## Calculated formation energy, mean nearest-neighbour distance and density of crystals that contain aluminium

For 16 crystals that contain aluminium, the table gives formation energy, mean nearest-neighbour distance and density. The values come from MACE-MPA-0 calculations that I run in MACE. Unlike the other columns, the mean atomic mass follows directly from the formula.

| crystal | formation energy (eV/atom) | mean atomic mass (u) | mean nearest-neighbour distance (Å) | density (g/cm³) |
|---|---|---|---|---|
| SrAlCdSi2 (P3m1) | -0.1604 | 56.64 | 2.71 | 3.847 |
| Al3NiAg (R3m) | -0.0658 | 49.50 | 2.64 | 5.353 |
| Al8Ni6CuAg (Cmmm) | -0.5067 | 46.21 | 2.51 | 6.064 |
| AlCo2W (P4/mmm) | -0.3007 | 82.17 | 2.50 | 11.105 |
| Al2In2As3P (Pm) | -0.3662 | 67.42 | 2.49 | 4.374 |
| Al4Ga3As7 (R3m) | -0.4295 | 60.11 | 2.48 | 4.251 |
| HfNb3Al2C2 (P3m1) | -0.5917 | 66.90 | 2.38 | 7.269 |
| Al2Ni7Si2 (P-6m2) | -0.4662 | 47.36 | 2.35 | 6.532 |
| Al8As4P3N (R3m) | -0.5356 | 38.90 | 2.27 | 3.177 |
| Nb3AlN4 (Pm-3m) | -0.7900 | 45.22 | 2.20 | 7.021 |
| Al2GaB3P6 (P3m1) | -0.1829 | 28.50 | 2.10 | 2.967 |
| Na2Al3AgO6 (C2/m) | -2.3923 | 27.57 | 2.07 | 4.441 |
| BaAl2SnO6 (I-42m) | -2.4371 | 40.60 | 2.05 | 5.852 |
| LaAlO3 (C2/m) | -3.0992 | 42.78 | 1.99 | 5.181 |
| ScAlCO (P6_3mc) | -1.8072 | 24.99 | 1.95 | 3.551 |
| ScAlO3 (R3c) | -3.3896 | 23.99 | 1.93 | 3.975 |

Al3NiAg has the highest formation energy in the table, -0.0658 eV/atom, and ScAlO3 the lowest, -3.3896 eV/atom. I see a tendency for the formation energy to be higher in crystals whose mean nearest-neighbour distance is larger. Al8Ni6CuAg and Al2GaB3P6 go against this: Al8Ni6CuAg has the larger mean nearest-neighbour distance (2.51 Å against 2.10 Å), yet its formation energy is lower, -0.5067 eV/atom against -0.1829 eV/atom. Compare ScAlCO and ScAlO3. Their mean nearest-neighbour distance is nearly equal, 1.95 Å against 1.93 Å, yet the formation energy is -1.8072 eV/atom for the one and -3.3896 eV/atom for the other.

Keep in mind that calculations like these say nothing about whether each crystal can be made. Some exist only on paper.